We calculate the ionisation energy and band gap of 13 films with (110) faces with RPBE, using GPAW 26.7.0, and collect the results in the table below. Before these calculations, the crystal structures are relaxed with PBE.

| crystal | crystal structure | film | ionisation energy (eV) | band gap (eV) |
|---|---|---|---|---|
| NaAgO(110) | half-Heusler | 6.0 Å | 3.73 | 0.5 |
| SnPbTe2(110) | P4/mmm | 13.0 Å | 4.16 | 0.8 |
| SiSn(110) | zinc blende | 10.7 Å, H-capped | 4.42 | 1.1 |
| MgO(110) | – | 10 Å, Mg at the surface | 4.48 | 2.1 |
| Si(110) | Ia-3 | 7.1 Å, H-capped | 4.65 | 1.2 |
| SiC(110) | zinc blende | 7.8 Å, H-capped | 4.96 | 2.2 |
| CsKF2(110) | P4/mmm | 8.8 Å | 5.07 | 4.2 |
| AlAs(110) | zinc blende | 16.2 Å | 5.12 | 1.1 |
| HgSe(110) | zinc blende | 4.4 Å | 5.22 | 1.3 |
| ZnS(110) | zinc blende | 9.6 Å | 6.03 | 2.5 |
| BN(110) | zinc blende | 9.0 Å | 6.52 | 2.4 |
| ZrTiO4(110) | Pmc2_1 | 7.2 Å | 7.30 | 3.3 |
| SiGeO4(110) | C222_1 | 5.1 Å | 8.07 | 4.4 |

A higher ionisation energy largely goes together with a larger band gap, though not for every pair of crystals. Compared with MgO(110), AlAs(110) has a higher ionisation energy (5.12 eV against 4.48 eV) but a smaller band gap (1.1 eV against 2.1 eV), contrary to the trend. SiGeO4(110) has the largest band gap in the table (4.4 eV), and NaAgO(110) has the smallest band gap (0.5 eV).